## Calculated gap between filled and empty levels and maximum atomic spin moment of point defects in crystals that contain cobalt

This table reports calculated gap between filled and empty levels and maximum atomic spin moment for 10 point defects in crystals that contain cobalt. The calculations were made with HSE06 in VASP. The geometry of each crystal comes from a prior relaxation with PBEsol.

\begin{tabular}{lrrrr}
\hline
crystal & crystal structure & defect & gap between filled and empty levels (eV) & max. spin moment of an atom (μB) \\
\hline
Li2NbCo3O8 & P6\_3mc & Ni-doped, cell of 28 atoms & 1.6 & 0.9 \\
CoSnBi2O6 & R3 & O vacancy (site 2 of 2), cell of 29 atoms & 1.7 & 2.7 \\
Cr2CoO4 & spinel & Cr-on-Co antisite, cell of 28 atoms & 1.9 & 3.6 \\
CoAgO2 & R-3m & Co-on-Ag antisite, cell of 28 atoms & 1.9 & 2.1 \\
Na3In2CoO6 & C2/m & 16.7\% N & 1.6 & 0.5 \\
NaYCo4O8 & F-43m & Mn-doped, cell of 28 atoms & 1.9 & 2.0 \\
NaCoF4 & Cmmm & 6.25\% O & 3.1 & 3.3 \\
CoSi & R3 & 25\% Fe, +1.6\% biaxial strain in the (111) plane & 0.0 & 1.0 \\
ZnCo2S4 & spinel & F interstitial, cell of 29 atoms & 0.6 & 0.9 \\
Al2CoO4 & spinel & Mn-doped, cell of 28 atoms & 4.8 & 4.5 \\
\hline
\end{tabular}

- The gap between filled and empty levels is largest for Mn-doped Al2CoO4 and smallest for CoSi with 25% Fe, with values of 4.8 eV and 0.0 eV.
- Crystals with a larger gap between filled and empty levels mostly have a larger maximum atomic spin moment as well.
- The tendency does not hold for Na3In2CoO6 with 16.7% N and CoSi with 25% Fe. The gap between filled and empty levels is 1.6 eV for Na3In2CoO6 with 16.7% N and 0.0 eV for CoSi with 25% Fe, so it is larger for Na3In2CoO6 with 16.7% N, whereas the maximum atomic spin moment of Na3In2CoO6 with 16.7% N (0.5 μB) is smaller than that of CoSi with 25% Fe (1.0 μB).